We calculate the Young's modulus and elastic constant C11 of 6 crystals that contain rhenium with PBE+D3(BJ), using the unnamed plane-wave code, and collect the values in the table below.

<table>
<tr><th>crystal</th><th>structure</th><th>Young's modulus (GPa)</th><th>C11 (GPa)</th></tr>
<tr><td>ReW3Se8</td><td>P-6m2</td><td>94.21</td><td>151.85</td></tr>
<tr><td>ReSeS</td><td>P3m1</td><td>84.91</td><td>128.48</td></tr>
<tr><td>ReSeS</td><td>P6_3mc</td><td>84.13</td><td>143.62</td></tr>
<tr><td>NbReS4</td><td>P-6m2</td><td>67.76</td><td>123.13</td></tr>
<tr><td>ReTeS</td><td>R3m</td><td>61.75</td><td>136.83</td></tr>
<tr><td>ReTeS</td><td>P-6m2</td><td>56.85</td><td>96.23</td></tr>
</table>

- The highest Young's modulus belongs to ReW3Se8 (94.21 GPa), the lowest to ReTeS (P-6m2) (56.85 GPa).
- Where the elastic constant C11 is higher, the Young's modulus is mostly higher too.
- ReSeS (P6_3mc) departs from this tendency: its elastic constant C11 is higher than that of ReSeS (P3m1) (143.62 GPa against 128.48 GPa), yet its Young's modulus is lower (84.13 GPa against 84.91 GPa).